The table lists maximum shift of a host atom, defect formation energy and outward shift of the neighbours for 9 indium vacancies, calculated with LDA in CP2K 2026.2.

| crystal | crystal structure | defect | max. shift of a host atom (Å) | defect formation energy (eV) | mean outward shift of neighbours (Å) |
|---|---|---|---|---|---|
| GaIn5P6 | P-4m2 | In vacancy (site 3 of 3), cell of 23 atoms | 0.251 | 4.3 | −0.25 |
| In6As5P | P3m1 | In vacancy (site 1 of 6), cell of 35 atoms | 0.576 | 3.9 | −0.25 |
| Ga2InAsP2 | Cm | In vacancy, cell of 35 atoms | 0.313 | 3.9 | −0.27 |
| AlIn4As4P | Cm | In vacancy (site 1 of 4), cell of 29 atoms | 0.502 | 3.5 | −0.41 |
| GaInSe2 | P-6m2 | In vacancy, cell of 31 atoms | 1.326 | 2.6 | −0.78 |
| GaIn2Sb3 | P3m1 | In vacancy (site 2 of 2), cell of 23 atoms | 0.495 | 2.1 | −0.43 |
| In2SbP | P3m1 | In vacancy (next to 1 P and 3 Sb), cell of 35 atoms | 0.565 | 1.7 | −0.50 |
| InSe | P6_3/mmc | In vacancy, cell of 31 atoms | 1.327 | 1.5 | −0.74 |
| InTe | I4/mcm | In vacancy (10-fold site), cell of 31 atoms | 0.373 | 0.3 | −0.06 |

There is a general tendency for a larger maximum shift of a host atom to go with a smaller outward shift of the neighbours. The tendency does not hold for the In vacancy in In6As5P and the In vacancy in GaIn2Sb3. Although the maximum shift of a host atom of the In vacancy in In6As5P is larger (0.576 Å compared with 0.495 Å), its outward shift of the neighbours of −0.25 Å is larger than the −0.43 Å of the In vacancy in GaIn2Sb3. The outward shift of the neighbours ranges from −0.78 Å for the In vacancy in GaInSe2 to −0.06 Å for the In vacancy in InTe.

The energies listed are those of neutral defects, where atoms are exchanged with the pure elements.